Computed formation energy, density and volume per atom of crystals of space group P-6m2 that contain germanium

We run r2SCAN calculations in the unnamed plane-wave code on 8 crystals of space group P-6m2 that contain germanium and collect their formation energy, density and volume per atom in the table below. These calculations do not tell us whether all of these crystals can be made, and some of them exist only on paper.

```
crystal      formation energy (eV/atom)  density (g/cm³)  volume per atom (Å³)
TaRuGe                           -0.362             12.9                15.256
VRuGe                            -0.237              8.9                13.956
Nb2GeSn                           1.033              6.0                25.990
Ir4SiGe                          -0.138             17.2                13.984
ZrPd6Si3Ge3                      -0.357              8.4                15.780
NbRuGe                           -0.416              9.6                15.348
Sr4AlGa3Ge4                      -0.605              4.9                25.001
Pd2Ir2SiGe                       -0.148             13.7                14.103
```

Ir4SiGe has the highest density in the table, 17.2 g/cm³, and Sr4AlGa3Ge4 has the lowest, 4.9 g/cm³. If we compare any two crystals, the one with the higher density most often has the smaller volume per atom.

One exception shows up with TaRuGe and VRuGe: TaRuGe has the higher density (12.9 g/cm³ against 8.9 g/cm³), and still its volume per atom is larger, 15.256 Å³ against 13.956 Å³. Heavier atoms explain it. TaRuGe averages 118 u per atom and VRuGe averages 75 u. With density equal to mean atomic mass over volume per atom, that is enough to make TaRuGe denser, even though its atoms have more room.